**Density, bulk modulus and lattice parameter a of crystals of space group Cmmm**

For 8 crystals of space group Cmmm I calculated the density, bulk modulus and lattice parameter a with rigid-ion Morse in LAMMPS. The results are in the table that follows. I derived the mean atomic mass from each formula. It is not an output of the calculations.

| crystal | density (g/cm³) | bulk modulus (GPa) | a (Å) | mean atomic mass (u) |
|---|---|---|---|---|
| TiGeO4 | 5.14 | 253 | 6.323 | 31 |
| Zr2TiSiO8 | 4.84 | 266 | 6.390 | 32 |
| BaCa2Ti3O9 | 4.71 | 172 | 5.532 | 34 |
| SrCaZr2O6 | 4.91 | 170 | 8.119 | 41 |
| Sr3Zr2SnO9 | 5.56 | 172 | 5.833 | 47 |
| Ba4SrZr5O15 | 6.02 | 180 | 5.925 | 53 |
| Ba2CaSn3O9 | 6.60 | 155 | 5.791 | 54 |
| Ba2SrSn3O9 | 6.89 | 154 | 5.810 | 57 |

Zr2TiSiO8 has the highest bulk modulus in the table, at 266 GPa, and Ba2SrSn3O9 the lowest bulk modulus, at 154 GPa. I see a tendency for the mean atomic mass to run against the bulk modulus: where the bulk modulus is higher, the mean atomic mass is mostly lower.

An example against the trend: Ba4SrZr5O15 has a higher bulk modulus than SrCaZr2O6, 180 GPa compared with 170 GPa, and still a higher mean atomic mass, 53 u compared with 41 u. The 3 crystals that contain titanium have a mean bulk modulus of 230 GPa. For the others the mean is 166 GPa.